# Calculated ionisation energy, minimum direct gap and electron affinity for films that contain tin

The table below lists the ionisation energy, minimum direct gap and electron affinity of 7 films that contain tin, all calculated with HSE06 in VASP. The geometries were taken from an earlier relaxation performed with PBE.

| crystal | crystal structure | film | ionisation energy (eV) | minimum direct gap (eV) | electron affinity (eV) |
|---|---|---|---|---|---|
| Si3Sn(11-20) | P3m1 | 4.1 Å, H-capped | 5.95 | 3.82 | 2.5 |
| GeSn2Te2Se(11-20) | P3m1 | 8.7 Å | 5.02 | 1.18 | 3.9 |
| ZnSnSb2(110) | I-42d | 9.0 Å | 4.88 | 1.14 | 4.3 |
| GeSnSb2Te5(010) | Cm | 6.2 Å | 4.83 | 1.13 | 3.8 |
| Sn3Te2Se(11-20) | P-3m1 | 8.9 Å | 4.85 | 1.05 | 3.8 |
| GeSnTeSe(11-20) | R3m | 19.1 Å | 4.89 | 0.81 | 4.1 |
| SnSe(001) | rock salt | 9.1 Å | 4.40 | 0.69 | 3.7 |

In general, the ionisation energy rises with the minimum direct gap, though not in every case. The trend does not hold for GeSnSb2Te5(010) and GeSnTeSe(11-20). Although the minimum direct gap of GeSnSb2Te5(010) is larger (1.13 eV compared with 0.81 eV), its ionisation energy of 4.83 eV is lower than the 4.89 eV of GeSnTeSe(11-20).